We ran PBEsol calculations in the unnamed code for 17 crystals that contain oxygen. The table shows the resulting bulk modulus, lattice thermal conductivity at 300 K, Debye temperature and electronic permittivity.

| crystal | bulk modulus (GPa) | lattice thermal conductivity at 300 K (W/(m K)) | elastic Debye temperature (K) | electronic relative permittivity |
|---|---|---|---|---|
| SiO2 (P3_221) | 31.56 | 5.1 | 539.66 | 2.5 |
| Y2Si2O7 (C2/m) | 144.60 | 8.2 | 544.59 | 3.3 |
| Ba2Nb2O7 (C2/m) | 53.47 | 1.7 | 233.83 | 3.3 |
| AlInO3 (R32) | 200.90 | 8.4 | 587.73 | 4.2 |
| Zr3HfO8 (C222) | 185.08 | 10.1 | 369.74 | 4.4 |
| SiGeSn2O8 (Cmmm) | 225.74 | 25.1 | 658.48 | 4.4 |
| HfSiSn2O8 (Cmmm) | 217.04 | 10.5 | 583.88 | 4.5 |
| Hf2SiSnO8 (Immm) | 221.03 | 11.9 | 531.89 | 4.5 |
| GeO2 (Pbcn) | 240.24 | 26.0 | 727.79 | 4.6 |
| ScInO3 (R32) | 177.18 | 9.4 | 509.44 | 4.8 |
| ZrHfGe2O8 (I-4) | 227.27 | 9.8 | 549.34 | 4.9 |
| ZrHf3O8 (P2/m) | 218.75 | 15.5 | 497.98 | 4.9 |
| HfGe2SnO8 (I-4) | 210.06 | 6.3 | 481.87 | 4.9 |
| ZrGeO4 (Pmn2_1) | 216.50 | 9.8 | 641.66 | 5.0 |
| KTaO3 (cubic perovskite) | 203.16 | 14.9 | 606.26 | 5.5 |
| ZrO2 (Pca2_1) | 209.15 | 9.1 | 614.54 | 5.5 |
| SrTi2PbO6 (Pmm2) | 122.35 | 3.3 | 472.25 | 6.6 |

The lattice thermal conductivity at 300 K is highest for GeO2 (26.0 W/(m K)) and lowest for Ba2Nb2O7 (1.7 W/(m K)). As a rule, a higher lattice thermal conductivity at 300 K comes with a higher bulk modulus. There may be exceptions.

The trend is not strict. For KTaO3 the lattice thermal conductivity at 300 K is 14.9 W/(m K), for ZrHfGe2O8 it is 9.8 W/(m K). So KTaO3 has the higher lattice thermal conductivity at 300 K. But the bulk modulus of KTaO3 (203.16 GPa) is lower than that of ZrHfGe2O8 (227.27 GPa). Split the table into two groups. The 5 crystals that contain germanium have a mean lattice thermal conductivity at 300 K of 15.4 W/(m K). The rest have a mean of 9.0 W/(m K). Some of these crystals are known only on paper. These calculations do not tell us which ones can be made.